The Poisson's ratio and density shown here were calculated for 9 crystals of four elements with MACE at the MACE-MPA-0 level.

```
crystal              Poisson's ratio  density (g/cm³)
MgCdGe2As4 (I-4)               0.340            4.645
Ti5AlRuC3 (R3m)                0.286            5.282
MgZn3Cd3O7 (Cm)                0.372            5.621
Ni2Ru2Si3Ge (Pm)               0.271            7.404
Hf2GeSnO8 (Cmm2)               0.282            7.872
HfTiNbN3 (Imm2)                0.346            9.242
Fe3CoNi5Pd3 (Pmm2)             0.295            9.298
Ta4Fe4BiSb3 (P-43m)            0.366           12.169
PtIr3Si3Ge (Pm)                0.308           12.823
```

Knowing the density of a crystal in this table says little about its Poisson's ratio. At 12.823 g/cm³, the density of PtIr3Si3Ge is the highest in the table. At 4.645 g/cm³, that of MgCdGe2As4 is the lowest. The calculations say nothing about whether all of these crystals can be prepared. A number of them are purely hypothetical so far.